## Results for crystals of the NiAs type that contain antimony: mean nearest-neighbour distance, Fermi velocity and lattice parameter c

Using CP2K and LDA, we obtained the mean nearest-neighbour distance, Fermi velocity and lattice parameter c of 6 crystals of the NiAs type that contain antimony, listed in the table that follows.

```
crystal  mean nearest-neighbour distance (Å)  mean Fermi velocity (×10⁵ m/s)  c (Å)
MoSb                                    2.69                            3.91  5.167
TiSb                                    2.75                            2.61  6.174
CrSb                                    2.68                            4.70  5.718
NiSb                                    2.54                            5.88  5.004
FeSb                                    2.53                            3.01  4.919
CoSb                                    2.55                            4.92  5.101
```

TiSb has the largest lattice parameter c in the table, at 6.174 Å, and FeSb has the smallest lattice parameter c, at 4.919 Å. On the whole, the lattice parameter c rises with the mean nearest-neighbour distance. One exception is given by MoSb and CrSb: the mean nearest-neighbour distance is larger for MoSb (2.69 Å) than for CrSb (2.68 Å), while the lattice parameter c is smaller for MoSb (5.167 Å) than for CrSb (5.718 Å).